Using SevenNet 0.13.0 at the SevenNet-l3i5+D3(BJ) level, I obtained the maximum shift of a host atom and outward shift of the neighbours of 9 point defects in crystals that contain arsenic, as listed below.

| crystal | crystal structure | defect | max. shift of a host atom (Å) | mean outward shift of neighbours (Å) |
|---|---|---|---|---|
| Al7GaAs4P4 | Pmm2 | As-on-P antisite (next to 4 Al), cell of 32 atoms | 0.1 | 0.08 |
| Al2SbAs | P3m1 | Al-on-As antisite, cell of 36 atoms | 0.1 | 0.08 |
| Ga2AsP | R3m | Ga-on-P antisite (site 2 of 2), cell of 32 atoms | 0.0 | 0.03 |
| Ga3InAs4 | R3m | As-on-In antisite, cell of 32 atoms | 0.1 | -0.06 |
| Ga3SbAs2 | Imm2 | As-on-Sb antisite, cell of 30 atoms | 0.1 | -0.13 |
| Al4SbAs3 | R3m | Al vacancy (site 3 of 4), cell of 31 atoms | 0.4 | -0.33 |
| Al4SbAs2P | Pm | P vacancy, cell of 31 atoms | 1.0 | -0.37 |
| Ga6Sb2As3P | Pmm2 | Ga vacancy (site 5 of 6), cell of 23 atoms | 0.9 | -0.40 |
| Ga4In2SbAs5 | P3m1 | As vacancy (site 1 of 5), cell of 35 atoms | 1.2 | -0.42 |

In most cases, the crystal with the larger outward shift of the neighbours has the smaller maximum shift of a host atom. The tendency does not hold for the As-on-P antisite in Al7GaAs4P4 and the Ga-on-P antisite in Ga2AsP: although the outward shift of the neighbours of the As-on-P antisite in Al7GaAs4P4 (0.08 Å) is larger than that of the Ga-on-P antisite in Ga2AsP (0.03 Å), the maximum shift of a host atom of the As-on-P antisite in Al7GaAs4P4 (0.1 Å) is larger than that of the Ga-on-P antisite in Ga2AsP (0.0 Å). I average the outward shift of the neighbours separately: -0.26 Å for the 6 crystals that contain antimony, and 0.02 Å for the rest.